**Crystals that contain tellurium compared by maximum zone-centre phonon frequency without LO shift and density**

The table lists the maximum zone-centre phonon frequency without LO shift and density of 7 crystals that contain tellurium, calculated with MACE-MPA-0+D3(BJ) in MACE.

```
crystal,"max. phonon at Γ, no LO shift (cm⁻¹)",density (g/cm³)
Ag2HgSiTe4 (I-42m),318,6.371
MgTe (wurtzite),255,3.817
Sb2Te2S (R3m),221,6.210
Bi4Te4SeS (C2/m),198,7.682
HgCdTe2 (Pmn2_1),145,6.702
In3BiTe5Se (Cm),144,6.994
Hg2TeSe (P-4m2),139,7.759
```

Crystals with a higher maximum zone-centre phonon frequency without LO shift mostly have a lower density. Ag2HgSiTe4 runs against this tendency: its maximum zone-centre phonon frequency without LO shift is higher than that of MgTe (318 cm⁻¹ against 255 cm⁻¹), yet its density is higher (6.371 g/cm³ against 3.817 g/cm³). The 3 crystals that contain selenium have a mean density of 7.478 g/cm³, the others a mean of 5.775 g/cm³.